# Computed maximum zone-centre phonon frequency without LO shift, Young's modulus and mean nearest-neighbour distance of crystals of three elements

Listed here are 11 crystals of three elements together with their maximum zone-centre phonon frequency without LO shift, Young's modulus and mean nearest-neighbour distance. The calculations used PET-OMat-S as implemented in UPET 0.3.1. The mean atomic mass follows directly from each formula and is not a result of the calculations.

| crystal | max. phonon at Γ, no LO shift (cm⁻¹) | Young's modulus (GPa) | mean atomic mass (u) | mean nearest-neighbour distance (Å) |
|---|---|---|---|---|
| CoNiB2 (I-4m2) | 741 | 310.0 | 34.8 | 1.9367 |
| Al2Ni3P (R-3m) | 471 | 154.0 | 43.5 | 2.3665 |
| Ti3TaAl8 (Imm2) | 352 | 180.9 | 45.0 | 2.7347 |
| Al2CoCu2 (R3m) | 362 | 128.7 | 48.0 | 2.5007 |
| KScGa8 (C2/m) | 219 | 51.0 | 64.2 | 2.6909 |
| Si5Sn2Pb (Cmm2) | 411 | 76.8 | 73.1 | 2.5043 |
| FePtSi2 (P2_1) | 377 | 159.0 | 76.8 | 2.3853 |
| VGaSb (P3_112) | 245 | 184.5 | 80.8 | 2.7403 |
| InNi2Sb (Pmn2_1) | 222 | 80.0 | 88.5 | 2.5651 |
| Ga2TlAs3 (I-4m2) | 237 | 71.0 | 94.8 | 2.5473 |
| TlGeI3 (cubic perovskite) | 59 | 25.8 | 131.5 | 3.2069 |

- Young's modulus ranges from 25.8 GPa for TlGeI3 up to 310.0 GPa for CoNiB2.
- Crystals with a higher maximum zone-centre phonon frequency without LO shift mostly have a higher Young's modulus as well.
- Si5Sn2Pb and VGaSb go against this: Si5Sn2Pb has the higher maximum zone-centre phonon frequency without LO shift of the two (411 cm⁻¹ against 245 cm⁻¹), yet its Young's modulus is lower, 76.8 GPa against 184.5 GPa.
- Likewise, Al2Ni3P has a higher maximum zone-centre phonon frequency without LO shift than Ti3TaAl8, 471 cm⁻¹ compared with 352 cm⁻¹, while its Young's modulus is lower, with 154.0 GPa for Al2Ni3P and 180.9 GPa for Ti3TaAl8.
- For the 3 entries that contain nickel, the mean Young's modulus comes to 181.3 GPa, while the rest come to 109.7 GPa.